## Results for crystals that contain selenium: bulk modulus and band gap

The table lists 8 crystals that contain selenium with their bulk modulus and band gap. All values were calculated with PBEsol in VASP 6.6.1.

| crystal | structure | bulk modulus (GPa) | band gap (eV) |
|---|---|---|---|
| TeSe3 | Im-3m | 75.33 | 0.000 |
| Zn2SeS | P4/mmm | 90.02 | 0.000 |
| Cd4Te3Se | Pm-3m | 59.28 | 0.000 |
| Te3Se5 | Pm-3m | 70.86 | 0.000 |
| TlAgSe | Pnma | 53.55 | 0.393 |
| Mg2Cd3Se5 | I-4m2 | 50.32 | 1.195 |
| ZnSe | P4_2/mnm | 59.25 | 1.369 |
| Mg3Se2S | Cmc2_1 | 51.25 | 2.732 |

The 3 crystals that contain tellurium have a mean band gap of 0.000 eV. The others have a mean of 1.138 eV. As a tendency, the bulk modulus is lower in crystals whose band gap is larger. Compare ZnSe with TlAgSe. The band gap is 1.369 eV for ZnSe and 0.393 eV for TlAgSe. The bulk modulus is 59.25 GPa for ZnSe and 53.55 GPa for TlAgSe, so it is higher for the crystal with the larger band gap.